# Crystals that contain scandium, with calculated bulk modulus, Debye temperature and Young's modulus

Calculations with PET-MAD-S 1.6 in UPET 0.3.1 gave the bulk modulus, Debye temperature and Young's modulus shown here. The table contains 14 crystals that contain scandium.

```
crystal       structure  bulk modulus (GPa)  elastic Debye temperature (K)  Young's modulus (GPa)
Sc2Al3InN6         C2/m               219.1                         870.96                 397.25
ScAl2InN4          R-3m               226.3                         797.39                 372.07
Sc6AlIn3N10          Pm               200.3                         702.96                 322.74
Sc2AlIn3N6         Fmmm               203.7                         648.35                 319.51
ScHfN2             R-3m               221.0                         619.38                 394.77
Y2ScInN4            R3m               166.2                         573.36                 257.93
Sc3CdC            Pm-3m                91.9                         501.79                 179.11
ScGaIn4N6            Cm               142.8                         419.22                 155.26
Y3ScGa2N6            Cm               132.8                         410.33                 121.77
ScNbMo2            P2/m               153.8                         365.17                 167.36
ScPd3        Cu3Au type               135.6                         335.62                 160.20
ScHfVW2Mo            Cm               161.8                         317.93                 186.82
Sc3GaP4              Cm                71.9                         269.47                  42.01
ScZnAu         P6_3/mmc               101.5                         249.74                  97.44
```

Crystals with a higher bulk modulus mostly have a higher Young's modulus as well. This is a tendency, and exceptions occur. ScGaIn4N6 and Sc3CdC go against this tendency. ScGaIn4N6 has the higher bulk modulus of the two (142.8 GPa against 91.9 GPa). Yet its Young's modulus is lower (155.26 GPa against 179.11 GPa). The bulk modulus ranges from 71.9 GPa for Sc3GaP4 to 226.3 GPa for ScAl2InN4.